**Table of lattice parameter a, maximum zone-centre phonon frequency without LO shift and minimum optical phonon frequency, crystals of the Cu3Au type**

The table holds calculated lattice parameter a, maximum zone-centre phonon frequency without LO shift and minimum optical phonon frequency of 9 crystals of the Cu3Au type. Method: LDA. Program: SIESTA 5.4.2.

<table>
<tr><th>crystal</th><th>a (Å)</th><th>max. phonon at Γ, no LO shift (cm⁻¹)</th><th>min. optical phonon at Γ (cm⁻¹)</th></tr>
<tr><td>InCd3</td><td>4.372</td><td>143.23</td><td>72.5</td></tr>
<tr><td>YIn3</td><td>4.514</td><td>173.65</td><td>96.8</td></tr>
<tr><td>Ag3Au</td><td>4.027</td><td>187.52</td><td>110.2</td></tr>
<tr><td>AuPt3</td><td>3.926</td><td>192.71</td><td>118.7</td></tr>
<tr><td>AuPd3</td><td>3.882</td><td>227.91</td><td>138.0</td></tr>
<tr><td>RhRu3</td><td>3.754</td><td>190.66</td><td>141.5</td></tr>
<tr><td>PtRh3</td><td>3.792</td><td>246.83</td><td>170.8</td></tr>
<tr><td>Fe3Ge</td><td>3.549</td><td>298.35</td><td>171.3</td></tr>
<tr><td>NiCu3</td><td>3.485</td><td>294.27</td><td>195.6</td></tr>
</table>

The lattice parameter a is largest for YIn3 (4.514 Å) and smallest for NiCu3 (3.485 Å). Where the lattice parameter a is larger, the minimum optical phonon frequency is mostly lower. Compare YIn3 and InCd3. For YIn3, the lattice parameter a is 4.514 Å, for InCd3 it is 4.372 Å. So the lattice parameter a of YIn3 is larger. But the minimum optical phonon frequency of YIn3, 96.8 cm⁻¹, is higher than that of InCd3, 72.5 cm⁻¹.